The table below covers 7 crystals that contain sulfur. The band gaps in it were calculated with optB86b-vdW, using VASP. The structures weren't relaxed again. They had been relaxed with PBE before. Unlike the other values, the mean atomic mass doesn't come from a calculation. The formula fixes it.

```
crystal,mean atomic mass (u),band gap (eV)
InBiTeS2 (Imm2),103.10,1.188
InAsTeS2 (Imm2),76.29,0.252
Pb4SeS3 (P2/c),125.49,0.450
MgPb2SeS2 (Imm2),96.97,0.738
Sn2SeS3 (Ima2),68.76,0.742
InSbTeS2 (Imm2),85.66,0.251
SnS (Pnma),75.38,0.940
```

Mean atomic mass and band gap don't seem to be connected in any clear way for these crystals. The band gap spans from 0.251 eV for InSbTeS2 up to 1.188 eV for InBiTeS2.